The table below lists densities of states near the Fermi level for 10 crystals that contain carbon. These are calculated values, obtained with rMS-RPBEl using VASP. All structures used here come from an earlier relaxation with r2SCAN. Keep in mind that the average atomic mass is simply worked out from the formula and involves no calculation of the crystal.

```
crystal    structure  mean atomic mass (u)  DOS within 0.2 eV of the Fermi level (states/eV per atom)
NbW2CN2         Amm2                    83                                                       0.34
VW2CN2          Amm2                    76                                                       0.35
TiNb2CN2        Amm2                    46                                                       0.69
Ta4NbC4         I4/m                    96                                                       0.33
Nb2WCN2         Amm2                    68                                                       0.11
TaW2CN2         Amm2                    98                                                       0.34
TiW2CN2         Amm2                    76                                                       0.06
Nb2VCN2         Amm2                    46                                                       0.50
Ta2Nb2VC5        R3m                    66                                                       0.38
TaNb2CN2        Amm2                    68                                                       0.45
```

On the whole, the mean atomic mass goes down as the density of states near the Fermi level goes up: where the density of states near the Fermi level is higher, the mean atomic mass is usually lower. TaW2CN2 and TiW2CN2 are a case where the trend breaks. Although TaW2CN2 has the higher density of states near the Fermi level, at 0.34 states/eV per atom versus 0.06 states/eV per atom, its mean atomic mass is higher, at 98 u versus 76 u.

NbW2CN2 and Nb2WCN2 are another exception: NbW2CN2 has the higher density of states near the Fermi level of the two (0.34 states/eV per atom against 0.11 states/eV per atom), yet its mean atomic mass is higher, at 83 u compared with 68 u for Nb2WCN2. Looking at the density of states near the Fermi level, the range runs from 0.06 states/eV per atom for TiW2CN2 up to 0.69 states/eV per atom for TiNb2CN2. If you take only the 5 crystals that contain tungsten, their mean density of states near the Fermi level is 0.24 states/eV per atom. For the others it is 0.47 states/eV per atom.